Each of the 7 films that contain strontium in the table was calculated with PBEsol using the unnamed plane-wave code, and the columns give their electron affinity, ionisation energy, surface energy and band gap.

\begin{tabular}{lrrrrrr}
\hline
crystal & crystal structure & film & electron affinity (eV) & ionisation energy (eV) & surface energy (J/m²) & band gap (eV) \\
\hline
SrCu2SiS4(100) & I-42m & 12.3 Å & 3.3 & 4.815 & 0.403 & 1.55 \\
SrCa2F6(10-10) & P-3m1 & 13.6 Å & 1.3 & 7.110 & 0.732 & 5.82 \\
SrN6(010) & Fddd & 5.7 Å & 2.0 & 5.826 & 0.308 & 3.84 \\
SrS3(100) & Aea2 & 6.7 Å & 3.7 & 4.735 & 0.309 & 1.05 \\
Sr5TeSe4(100) & I4/m & 19.9 Å & 2.6 & 4.437 & 0.538 & 1.82 \\
Sr2NF(001) & Fd-3m & 13.2 Å & 1.5 & 2.556 & 0.513 & 1.04 \\
SrW2O6(010) & C2/m & 4.4 Å & 3.9 & 6.376 & 1.078 & 2.50 \\
\hline
\end{tabular}

The band gap ranges from 1.04 eV for Sr2NF(001) to 5.82 eV for SrCa2F6(10-10). Crystals with a higher ionisation energy tend to have a larger band gap as well, although the trend is not without exceptions. The trend does not hold for SrCu2SiS4(100) and Sr5TeSe4(100). With 4.815 eV, SrCu2SiS4(100) has the higher ionisation energy (against 4.437 eV for Sr5TeSe4(100)), but its band gap is smaller: 1.55 eV against 1.82 eV.